I ran LDA calculations in SIESTA 5.4.2 for 11 sheets that contain tellurium, and the table gives their electron affinity and ionisation energy. The geometries come from a prior relaxation carried out with rev-vdW-DF2.

```
crystal             form  electron affinity (eV)  ionisation energy (eV)
W2Te3Se         2 layers                    3.85                    4.81
GeSnSb4Te8      2 layers                    4.48                    4.86
GeTe        single layer                    4.79                    4.89
WTe2            3 layers                    3.94                    4.90
GeBiSbTe4       2 layers                    4.44                    4.92
GeBi2Te4        2 layers                    4.39                    5.03
MoTe2           3 layers                    4.20                    5.05
WMoTe4          2 layers                    4.04                    5.07
GaBi2SbTe6      2 layers                    4.87                    5.11
WTeSe       single layer                    3.92                    5.12
SnSb2Te4    single layer                    4.44                    5.14
```

- Of the crystals in the table, GaBi2SbTe6 has the largest electron affinity, at 4.87 eV, and W2Te3Se has the smallest electron affinity, at 3.85 eV.
- There is no clear trend linking the ionisation energy to the electron affinity in these results.
- I split the table into the 4 crystals that contain tungsten and the others. The mean electron affinity is 3.94 eV in the first group and 4.52 eV in the second.